Surface energy, band gap and electron affinity of films with (010) faces

Here we have 11 films with (010) faces. For each one, the surface energy, band gap and electron affinity were calculated with PBEsol in GPAW 26.7.0.

| crystal | crystal structure | film | surface energy (J/m²) | band gap (eV) | electron affinity (eV) |
|---|---|---|---|---|---|
| Ga4As3P(010) | Cm | 6.0 Å | 0.76 | 0.2 | 4.910 |
| Ge4Sn2Te3Se3(010) | Cm | 18.8 Å | 0.34 | 0.3 | 4.191 |
| Al2InAs2P(010) | Cm | 6.1 Å | 0.81 | 0.4 | 4.948 |
| Al2GaSb3(010) | Cm | 13.0 Å | 0.59 | 0.5 | 4.215 |
| MnCd2S3(010) | Imm2 | 12.1 Å | 0.43 | 0.6 | 4.455 |
| SiGeN2O(010) | Cm | 4.5 Å | 2.11 | 0.8 | 5.376 |
| MgCdSe2(010) | Pmn2_1 | 8.5 Å | 0.35 | 2.1 | 4.057 |
| Zn5Te4Se(010) | Cm | 4.2 Å | 0.29 | 2.4 | 3.021 |
| CaH2(010) | Pnma | 7.1 Å | 0.74 | 2.9 | 1.404 |
| Mg3Se2S(010) | Cmc2_1 | 3.6 Å | 0.42 | 3.2 | 2.992 |
| CaF2(010) | Pnma | 8.9 Å | 0.65 | 6.6 | 1.118 |

SiGeN2O(010) has the largest electron affinity here, 5.376 eV. CaF2(010) has the smallest, 1.118 eV. The electron affinity and the band gap tend to go opposite ways. A larger electron affinity usually comes with a smaller band gap. There can be exceptions. SiGeN2O(010) and Ge4Sn2Te3Se3(010) break the pattern. The electron affinity of SiGeN2O(010) is larger: 5.376 eV against 4.191 eV. But its band gap is larger: 0.8 eV against 0.3 eV.